**Calculated mean nearest-neighbour distance and work function for films with (001) faces that contain germanium**

I used GPAW 26.7.0 with r2SCAN to calculate the mean nearest-neighbour distance and work function of the 6 films with (001) faces that contain germanium in this table.

\begin{tabular}{lrrrr}
\hline
crystal & crystal structure & film & mean nearest-neighbour distance (Å) & work function (eV) \\
\hline
GeC(001) & rock salt & 10.8 Å & 2.14 & 4.588 \\
Ge(001) & Pm-3m & 8.1 Å & 2.61 & 4.533 \\
CoGe(001) & P2\_13 & 6.9 Å & 2.35 & 4.482 \\
HfTa2Ge6(001) & C222 & 6.8 Å & 2.66 & 4.475 \\
Ge2Pb(001) & – & 7 Å, Ge at the surface & 2.96 & 4.352 \\
TiGe2(001) & Fddd & 10.9 Å & 2.62 & 4.156 \\
\hline
\end{tabular}

The work function ranges from 4.156 eV for TiGe2(001) to 4.588 eV for GeC(001). As a rule in this table, a larger work function goes together with a smaller mean nearest-neighbour distance. An exception is Ge(001): its work function is larger than that of CoGe(001) (4.533 eV against 4.482 eV), yet its mean nearest-neighbour distance is larger (2.61 Å against 2.35 Å).